# Table of energy above the bulk and band gap for single layers

The energy above the bulk and band gap of 9 single layers follow. They were calculated with CP2K, using PBE+D4.

| crystal | energy above the bulk (J/m²) | band gap (eV) |
|---|---|---|
| SbPO4 | 0.705 | 3.991 |
| CdCl2 | 0.188 | 3.987 |
| InSe | 0.309 | 1.625 |
| Bi2TeSe2 | 0.419 | 0.877 |
| BiSbTe3 | 0.426 | 0.810 |
| InSbSe3 | 0.390 | 0.776 |
| Bi2SbAsTe5Se | 0.451 | 0.586 |
| Hg2PBr | 0.295 | 0.000 |
| In2Te3 | 0.526 | 0.000 |

In this table the band gap and the energy above the bulk show no clear relation.